This entry lists 8 crystals that contain bismuth together with their mean nearest-neighbour distance and formation energy, which I obtained from SevenNet-l3i5 calculations in SevenNet. The column with mean atomic mass is taken from the formula, not from any calculation.

| crystal | structure | mean atomic mass (u) | mean nearest-neighbour distance (Å) | formation energy (eV/atom) |
|---|---|---|---|---|
| ScTiRuBiO6 | R3 | 49.9 | 2.025 | −2.02 |
| NaZr2BiO6 | C2/m | 51.0 | 2.082 | −2.46 |
| AlBiO3 | R3c | 56.8 | 1.987 | −2.09 |
| Ta2PbBi2O9 | I4/mmm | 80.8 | 2.128 | −2.06 |
| InBiO2 | P6_3/mmc | 88.9 | 2.334 | −0.87 |
| Cs2TlBiCl6 | Fm-3m | 89.2 | 3.031 | −1.49 |
| Mg3Bi2 | P-3m1 | 98.2 | 2.994 | −0.19 |
| GeBi2Te2S2 | Imm2 | 115.7 | 2.686 | −0.15 |

Crystals with a larger mean nearest-neighbour distance mostly have a higher mean atomic mass as well, though not without exceptions. Cs2TlBiCl6 does not fit this: its mean nearest-neighbour distance is larger than that of GeBi2Te2S2 (3.031 Å against 2.686 Å), yet its mean atomic mass is lower (89.2 u against 115.7 u). Cs2TlBiCl6 has the largest mean nearest-neighbour distance in the table, 3.031 Å, and AlBiO3 the smallest, 1.987 Å.

I cannot tell from these calculations whether every one of these crystals can be made. Some are known only on paper.